Crystals of space group P4/mmm: computed elastic constant C44, basal-plane product of resistivity and mean free path and minimum optical phonon frequency

The calculations covered 9 crystals of space group P4/mmm. They were done in VASP with PBEsol. The table records the elastic constant C44, basal-plane product of resistivity and mean free path and minimum optical phonon frequency for each.

```
crystal	C44 (GPa)	basal-plane product of resistivity and mean free path (×10⁻¹⁶ Ω m²)	min. optical phonon at Γ (cm⁻¹)
NbVMo2	64	6.22	192.53
TaVW2	74	6.20	138.29
HfTaC2	193	10.14	163.35
NbMoSi4	202	17.03	185.98
Al3Cu2Rh	101	10.74	115.86
NbZn	131	7.56	180.20
Nb3AlCu2	116	7.24	96.13
TaWSi2Ge2	186	17.33	127.79
Cu2AgIr	110	7.59	30.37
```

A larger basal-plane product of resistivity and mean free path generally went with a higher elastic constant C44. This was a tendency, not a strict rule. The tendency failed for Al3Cu2Rh and NbZn. Al3Cu2Rh had a larger basal-plane product of resistivity and mean free path (10.74 ×10⁻¹⁶ Ω m² against 7.56 ×10⁻¹⁶ Ω m²). But its elastic constant C44 of 101 GPa was lower than the 131 GPa of NbZn. The largest basal-plane product of resistivity and mean free path belonged to TaWSi2Ge2. It came to 17.33 ×10⁻¹⁶ Ω m². The smallest belonged to TaVW2, at 6.20 ×10⁻¹⁶ Ω m².